For 8 crystals that contain silver, the table gives the mean nearest-neighbour distance and density as calculated with SevenNet-0 in SevenNet 0.13.0. Mean atomic masses are obtained from the formulas alone and are not results of the calculations.

```
crystal,structure,mean nearest-neighbour distance (Å),density (g/cm³),mean atomic mass (u)
Ag3Pd3Sn2,Pmm2,2.8754,10.32,110.04
NiAg2Sn,Pmmn,2.7521,9.51,98.29
ZrAg,P4/nmm,2.9465,8.05,99.55
Ag3AsO3,R3c,2.0074,7.29,63.79
LaGa2Ag3O6,C2/m,2.0981,6.62,58.16
LaAgTe2,R-3m,3.1298,6.61,125.50
CuAgHgSnSe4,Aem2,2.5389,6.08,100.83
BaAg2S2,P-3m1,2.7839,5.61,83.44
```

Of all entries, LaAgTe2 has the largest mean nearest-neighbour distance and Ag3AsO3 the smallest mean nearest-neighbour distance, with 3.1298 Å and 2.0074 Å. A higher mean atomic mass mostly goes with a larger mean nearest-neighbour distance. Against this tendency, CuAgHgSnSe4 has a higher mean atomic mass than BaAg2S2 (100.83 u and 83.44 u) and still a smaller mean nearest-neighbour distance (2.5389 Å and 2.7839 Å).